This table collects PBE+D3(BJ) results for the lattice parameter a and density of 6 crystals of space group P-43m that contain arsenic. I performed the calculations with SIESTA.

```json
[
  {"crystal": "Ga4AsP3", "a (Å)": 5.5352, "density (g/cm³)": 4.374},
  {"crystal": "Ga4As3P", "a (Å)": 5.6538, "density (g/cm³)": 4.912},
  {"crystal": "GaAl3As4", "a (Å)": 5.7042, "density (g/cm³)": 4.029},
  {"crystal": "Al4SbAs3", "a (Å)": 5.8196, "density (g/cm³)": 3.829},
  {"crystal": "GaIn3As4", "a (Å)": 6.0430, "density (g/cm³)": 5.372},
  {"crystal": "Al4Sb3As", "a (Å)": 6.0582, "density (g/cm³)": 4.093}
]
```

At the upper end of the lattice parameter a values lies Al4Sb3As with 6.0582 Å. At the lower end lies Ga4AsP3 with 5.5352 Å. In these data, knowing the density of a crystal says little about its lattice parameter a.